### Density, mean nearest-neighbour distance and formation energy for a set of crystals that contain hafnium

We calculated the density, mean nearest-neighbour distance and formation energy of 19 crystals that contain hafnium with r2SCAN, using VASP 6.6.1. The results are collected in the table. Mind that the mean atomic mass is not calculated here. It is fixed by the chemical formula.

| crystal | structure | mean atomic mass (u) | density (g/cm³) | mean nearest-neighbour distance (Å) | formation energy (eV/atom) |
|---|---|---|---|---|---|
| HfSi2N4 | Imma | 42 | 6.91 | 1.865 | -1.12 |
| HfGeO4 | P-42_1m | 53 | 8.02 | 1.933 | -2.79 |
| Zr6HfTiN8 | P2/m | 55 | 7.85 | 2.252 | -1.97 |
| ZrHfO4 | I4_1/amd | 56 | 8.54 | 2.187 | -3.80 |
| HfNb7N8 | Cmmm | 59 | 8.99 | 2.181 | -1.27 |
| Hf3GeO8 | Cmmm | 61 | 9.93 | 2.123 | -3.12 |
| Ba3HfNb2O9 | P4/mmm | 61 | 7.28 | 2.224 | -3.36 |
| Zr5Hf3N8 | P3m1 | 69 | 9.66 | 2.274 | -1.96 |
| HfTiMo2N2 | Pm | 74 | 9.70 | 2.114 | -0.98 |
| ZrHf2C3 | C2/m | 81 | 10.59 | 2.320 | -1.14 |
| HfTiO | P2/m | 81 | 9.77 | 2.212 | -1.94 |
| Zr2Hf2N3 | R3m | 83 | 10.22 | 2.259 | -1.71 |
| Hf3Nb3C4 | P3m1 | 86 | 10.05 | 2.203 | -0.69 |
| Hf3Nb2Se10 | I4/mmm | 101 | 7.44 | 2.788 | -0.82 |
| HfPt7Si8 | Pm | 111 | 11.82 | 2.437 | -0.64 |
| HfNiSn | half-Heusler | 119 | 10.57 | 2.628 | -0.69 |
| Hf6AlSn | Pm-3 | 152 | 12.03 | 2.818 | -0.19 |
| HfInAu | half-Heusler | 163 | 12.29 | 2.781 | -0.52 |
| HfAu2Sn | Heusler | 173 | 14.59 | 2.945 | -0.26 |

Of the crystals in the table, HfAu2Sn has the largest mean nearest-neighbour distance (2.945 Å) and HfSi2N4 the smallest (1.865 Å). If one sorts the crystals by mean atomic mass, the mean nearest-neighbour distance mostly increases along with it: a higher mean atomic mass tends to come with a larger mean nearest-neighbour distance. One exception is HfTiMo2N2. Its mean atomic mass is higher than that of Zr6HfTiN8 (74 u against 55 u), and still its mean nearest-neighbour distance, at 2.114 Å, is smaller than that of Zr6HfTiN8, at 2.252 Å.

Keep in mind that such calculations cannot tell us whether every one of these crystals can actually be made. Some are known only on paper.